Results for crystals of space group R-3 that contain oxygen: minimum direct gap and elastic constant C12

Listed below are the minimum direct gap and elastic constant C12 of 13 crystals of space group R-3 that contain oxygen. All values were calculated at the PBEsol level, with the unnamed plane-wave code used throughout.

```
crystal,minimum direct gap (eV),C12 (GPa)
InCuC2O6,0.3,98
GaCuC2O6,0.7,98
Li2NbVO6,1.4,57
SnPb3O6,1.4,98
AlCuC2O6,1.4,90
TaNbAg2O6,1.5,129
Li2NbBiO6,1.8,56
La2TiPbO6,2.1,109
Ca2ScBiO6,2.5,110
ZrZnO3,4.0,170
La2ZnSiO6,4.4,160
ScAl3O6,5.2,128
Al2O3,5.8,127
```

The minimum direct gap and the elastic constant C12 are found to rise together in most cases. Li2NbBiO6 goes against this: its minimum direct gap is larger than that of InCuC2O6 (1.8 eV against 0.3 eV), yet its elastic constant C12 is lower (56 GPa against 98 GPa).

Whether all of these crystals can be made is not shown by calculations of this kind, and some of them exist only on paper.